All of the numbers in the following table come from calculations with PBE, run in GPAW. They give the defect formation energy, outward shift of the neighbours, density of states near the Fermi level and maximum shift of a host atom of 12 point defects in crystals that contain carbon.

| crystal | crystal structure | defect | defect formation energy (eV) | mean outward shift of neighbours (Å) | DOS within 0.4 eV of the Fermi level (states/eV per atom) | max. shift of a host atom (Å) |
|---|---|---|---|---|---|---|
| TiTaNbC3 | P3m1 | Ti vacancy, cell of 23 atoms | 6.298 | 0.056 | 0.273 | 0.08 |
| MoSiC2 | P3m1 | Si vacancy (site 1 of 2), cell of 31 atoms | 5.680 | 0.226 | 0.476 | 0.23 |
| TaNb3C4 | P-6m2 | Ta vacancy, cell of 31 atoms | 4.576 | 0.058 | 0.355 | 0.11 |
| Ta2VC3 | P-3m1 | V vacancy, cell of 23 atoms | 4.213 | 0.042 | 0.326 | 0.09 |
| HfMoC | Pnma | Hf vacancy, cell of 23 atoms | 4.123 | -0.022 | 0.590 | 0.11 |
| VWSi2C4 | P3m1 | Si vacancy (site 2 of 2), cell of 31 atoms | 3.832 | 0.230 | 0.331 | 0.47 |
| Si4Ge3C | P-43m | C-on-Si antisite, cell of 32 atoms | 2.431 | -0.361 | 0.125 | 0.36 |
| Si7Ge2C5 | Cm | Ge vacancy (site 1 of 2), cell of 27 atoms | 0.566 | -0.257 | 0.134 | 0.37 |
| Hf2TiC3 | P-3m1 | Ti-on-Hf antisite, cell of 24 atoms | 0.414 | -0.043 | 0.156 | 0.05 |
| Si2C | Imm2 | Si vacancy (next to 2 C), cell of 29 atoms | 0.307 | 0.510 | 0.038 | 0.53 |
| Si3GeC2 | Pmm2 | Si-on-Ge antisite, cell of 24 atoms | -0.247 | -0.054 | 0.130 | 0.12 |
| Si4GeC3 | P-43m | Si-on-Ge antisite, cell of 32 atoms | -0.473 | -0.028 | 0.105 | 0.03 |

There is a clear trend between the defect formation energy and the density of states near the Fermi level. On the whole, the crystals with a higher defect formation energy also show a higher density of states near the Fermi level. We should not expect the rule to hold for every pair. For the Ti vacancy in TiTaNbC3 and the Hf vacancy in HfMoC, the defect formation energy values are 6.298 eV and 4.123 eV, so the Ti vacancy in TiTaNbC3 has the higher one, but the density of states near the Fermi level values are 0.273 states/eV per atom and 0.590 states/eV per atom, and the density of states near the Fermi level of the Ti vacancy in TiTaNbC3 is lower. It can also help to split the table into groups. The 4 crystals that contain germanium have a mean density of states near the Fermi level of 0.123 states/eV per atom, while the rest have a mean of 0.318 states/eV per atom. In this example the defects carry no charge, and their energies are for atoms exchanged with the pure elements.